## Results for crystals of space group Fmm2 that contain germanium: lattice parameter c, volume per atom and shear modulus

Calculated values of lattice parameter c, volume per atom and shear modulus are given below for 9 crystals of space group Fmm2 that contain germanium. All were obtained with SevenNet-0 in SevenNet. It should be kept in mind that some of these crystals are known only from calculations. Whether all of them can be made is not shown here.

```
crystal,c (Å),volume per atom (Å³),shear modulus (GPa)
Ag2HgGeSe2S2,12.038,25.8,9.8
V5W3Ge,9.186,14.4,34.3
NiIr3Si2Ge2,10.380,14.3,34.6
W3Si4Ge2,8.027,14.2,57.0
CdAg2GeSe2S2,12.087,25.6,10.3
MgAg2GeSe2S2,12.310,24.9,11.4
ZnAg2GeSe2S2,12.454,23.9,13.2
CdRh2GePb2,9.890,20.7,21.0
CdRh2Ge3,8.189,17.0,22.5
```

Sorting the table by volume per atom and by shear modulus gives sequences that are exact reverses of each other. Among the 4 crystals that contain sulfur, the shear modulus averages 11.2 GPa, against 33.9 GPa among the others.